This table gives the Debye temperature, density, elastic constant C13 and elastic constant C11 of 8 crystals of two elements as calculated with LDA in GPAW. It is usual for LDA to give slightly smaller volumes than measurement, so the calculated densities are slightly high.

```
crystal            elastic Debye temperature (K)  density (g/cm³)  C13 (GPa)  C11 (GPa)
NaGe2 (CdI2 type)                         245.67              4.2         18     104.80
LaCu2 (P6/mmm)                            205.04              7.7         64     128.61
CdO (wurtzite)                            200.93              6.9        105     152.65
AlP (wurtzite)                            532.06              2.4         48     157.57
CoBi (NiAs type)                          293.04             12.8        101     204.91
InN (wurtzite)                            383.18              7.2         97     231.49
NbMo3 (P4/mmm)                            448.50             10.2        159     411.40
CuIr (WC type)                            354.01             16.7        176     495.84
```

In most pairs of crystals, the one with the higher elastic constant C11 also has the higher elastic constant C13. InN and CdO go against this tendency: InN has the higher elastic constant C11 (231.49 GPa against 152.65 GPa), yet its elastic constant C13 is lower, 97 GPa against 105 GPa.